## Crystals of space group Pm that contain antimony: mean nearest-neighbour distance and band gap

Using VASP 6.6.1 and PBE+D3(BJ), the mean nearest-neighbour distance and band gap were calculated for 11 crystals of space group Pm that contain antimony. The results are tabulated below. The mean atomic mass given in the table is derived from the composition alone.

| crystal | mean atomic mass (u) | mean nearest-neighbour distance (Å) | band gap (eV) |
|---|---|---|---|
| AlB7Sb2N6 | 26.9 | 1.6255 | 0.0 |
| Al3B5Sb8 | 69.3 | 2.3238 | 0.0 |
| SbAs7S12 | 51.5 | 2.3401 | 0.9 |
| GaGeSnSb3S8 | 63.1 | 2.4571 | 0.0 |
| GaGeSnSb3Se8 | 89.9 | 2.6953 | 0.0 |
| Bi2Sb2Se5S | 108.8 | 2.8110 | 0.2 |
| GaSb3Te4Se2 | 110.3 | 2.8212 | 0.0 |
| Sb3AsTe4Se2 | 110.9 | 2.8564 | 0.2 |
| GaGeSnSb3Te8 | 117.7 | 2.9202 | 0.0 |
| LiInBiSb7Te14 | 123.7 | 2.9836 | 0.0 |
| InSb3Te6 | 124.6 | 2.9975 | 0.0 |

The mean nearest-neighbour distances and mean atomic masses broadly follow each other: where the mean nearest-neighbour distance is larger, the mean atomic mass is mostly higher too. One departure concerns SbAs7S12 and Al3B5Sb8. The mean nearest-neighbour distance is 2.3401 Å for SbAs7S12 and 2.3238 Å for Al3B5Sb8, while the mean atomic mass is 51.5 u and 69.3 u respectively, so the mean atomic mass of SbAs7S12 is lower despite the larger mean nearest-neighbour distance. The mean nearest-neighbour distance rises monotonically along GaGeSnSb3S8 2.4571 Å, GaGeSnSb3Se8 2.6953 Å, GaGeSnSb3Te8 2.9202 Å, in which only one element changes down the group.